### Calculated defect formation energy and maximum shift of a host atom of point defects in crystals that contain aluminium

The table below listed the defect formation energy and maximum shift of a host atom of 9 point defects in crystals that contain aluminium, all calculated with PET-OMat-S in UPET 0.3.1.

```
crystal,crystal structure,defect,defect formation energy (eV),max. shift of a host atom (Å)
Al2GaInO6,R3,"Ga-on-In antisite, cell of 40 atoms",-0.731,0.164
AlCu,R-3m,"Al-on-Cu antisite, cell of 32 atoms",0.579,0.076
TbAl4,Imma,"Al vacancy (6-fold site), cell of 29 atoms",1.192,0.107
AlIn3N4,R3m,"N vacancy (site 3 of 4), cell of 31 atoms",1.657,0.161
Al2CdTe4,I-4,"Te-on-Al antisite (site 1 of 2), cell of 35 atoms",2.619,0.368
AlRu,CsCl type,"Al vacancy, cell of 31 atoms",2.818,0.075
Al4C3,R-3m,"C interstitial, cell of 29 atoms",3.276,0.671
Al2AsP,P3m1,"Al-on-P antisite (site 1 of 2), cell of 32 atoms",3.827,0.215
TiAl2Mo3C2,P3m1,"Ti vacancy, cell of 31 atoms",3.971,0.094
```

Comparing the columns for defect formation energy and maximum shift of a host atom revealed no clear tendency in either direction.